## Films with (11-20) faces and their calculated electron affinity and band gap

The table below lists the electron affinity and band gap of 9 films with (11-20) faces, all calculated with HSE06@PBE in GPAW 26.7.0. We did not relax the structures with the same method: that step had already been done with PBE.

| crystal | crystal structure | film | electron affinity (eV) | band gap (eV) |
|---|---|---|---|---|
| SiSnC2(11-20) | R3m | 5.0 Å | 4.41 | 0.8 |
| Ga2CS(11-20) | R3m | 8.8 Å | 4.03 | 1.5 |
| GaAlSb2(11-20) | R3m | 4.4 Å | 3.57 | 1.7 |
| MgZnSe2(11-20) | R3m | 8.3 Å | 3.51 | 3.1 |
| MgZnO2(11-20) | P3m1 | 8.2 Å | 3.44 | 3.8 |
| GaAl3N4(11-20) | P3m1 | 6.3 Å | 3.04 | 3.7 |
| BeTe(11-20) | wurtzite | 8.0 Å | 2.78 | 3.2 |
| AlN(11-20) | wurtzite | 6.3 Å | 2.73 | 4.0 |
| CsRbI2(11-20) | R-3m | 8.1 Å | 1.62 | 4.1 |

In most of the table, the electron affinity falls as the band gap rises, so that a larger band gap tends to come with a smaller electron affinity. MgZnO2(11-20) and BeTe(11-20) go against the tendency. Although the band gap of MgZnO2(11-20) is larger (3.8 eV versus 3.2 eV), its electron affinity is larger than that of BeTe(11-20) (3.44 eV versus 2.78 eV). The electron affinity is largest for SiSnC2(11-20), at 4.41 eV, and smallest for CsRbI2(11-20), at 1.62 eV.